Results for crystals of space group R-3: densities of states near the Fermi level

This table collects calculated values of densities of states near the Fermi level for 7 crystals of space group R-3. The calculations used LDA as implemented in VASP 6.6.1. The crystal structures had been relaxed beforehand with a different method, PBEsol. Unlike the other columns, the mean atomic mass requires no calculation beyond the formula.

| crystal | mean atomic mass (u) | DOS within 0.2 eV of the Fermi level (states/eV per atom) |
|---|---|---|
| MgFeO3 | 26 | 0.55 |
| CrSnF6 | 36 | 0.33 |
| CaY2CrO6 | 37 | 0.56 |
| CuSnF6 | 37 | 0.53 |
| TiAlBi2O6 | 59 | 0.33 |
| Zr3CN | 60 | 0.73 |
| BaBiO3 | 79 | 0.07 |

Within this set, knowing the mean atomic mass of a crystal says little about its density of states near the Fermi level. The mean atomic mass hardly separates TiAlBi2O6 (59 u) from Zr3CN (60 u). The density of states near the Fermi level does, with 0.33 states/eV per atom against 0.73 states/eV per atom. Of all crystals in the table, Zr3CN has the highest density of states near the Fermi level, at 0.73 states/eV per atom. The lowest density of states near the Fermi level belongs to BaBiO3, at 0.07 states/eV per atom.